**Band gap and Poisson's ratio of crystals of space group Immm**

I ran PBEsol calculations in VASP 6.6.1 for 13 crystals of space group Immm, and the table collects the resulting band gap and Poisson's ratio.

| crystal | band gap (eV) | Poisson's ratio |
|---|---|---|
| Hf2GeSnO8 | 1.98 | 0.2959 |
| Li9BiSb2 | 0.58 | 0.1818 |
| HfSiGe2O8 | 2.33 | 0.2791 |
| Li9Bi2Sb | 0.48 | 0.1866 |
| Sr2CuO3 | 0.00 | 0.2649 |
| HfTi2N3 | 0.00 | 0.2391 |
| Zr2Hf3N5 | 0.00 | 0.2544 |
| Ca2AgPd2 | 0.00 | 0.3393 |
| NbWSi2 | 0.00 | 0.3292 |
| NbPt2 | 0.00 | 0.3039 |
| YGa2N3 | 0.93 | 0.3157 |
| Ba5Se4S | 1.85 | 0.2626 |
| Y2ScN3 | 0.00 | 0.2020 |

For these crystals, knowing the band gap does not help much in guessing the Poisson's ratio.

One thing to be aware of is that PBEsol band gaps are usually smaller than measured band gaps.